Density of states near the Fermi level, lattice parameter c and maximum zone-centre phonon frequency without LO shift of crystals of the CdI2 type

The table lists density of states near the Fermi level, lattice parameter c and maximum zone-centre phonon frequency without LO shift for 16 crystals of the CdI2 type, calculated with LDA in VASP 6.6.1.

```
crystal,DOS within 0.2 eV of the Fermi level (states/eV per atom),c (Å),"max. phonon at Γ, no LO shift (cm⁻¹)"
MnFe2,1.6,5.877,303
PtSe2,0.3,4.764,220
Cu2Au,0.3,6.203,247
ZnAl2,0.3,6.837,276
TiTe2,0.5,6.334,282
MgAl2,0.4,7.087,284
MnCo2,1.5,5.882,324
Ag2H,0.1,4.836,473
SiTe2,0.5,6.526,297
WMo2,0.6,2.704,244
Al2Cd,0.3,7.310,269
MnNi2,1.6,5.951,297
ZrTe2,0.3,6.492,226
TaSe2,0.5,6.121,271
Ta2W,0.9,2.803,171
TiMo2,1.0,2.752,259
```

The maximum zone-centre phonon frequency without LO shift ranges from 171 cm⁻¹ for Ta2W to 473 cm⁻¹ for Ag2H. The lattice parameter c and the maximum zone-centre phonon frequency without LO shift do not follow each other in any clear way here. With lattice parameters c of 4.764 Å and 4.836 Å, PtSe2 and Ag2H are almost equal in lattice parameter c, while their maximum zone-centre phonon frequencies without LO shift of 220 cm⁻¹ and 473 cm⁻¹ differ clearly.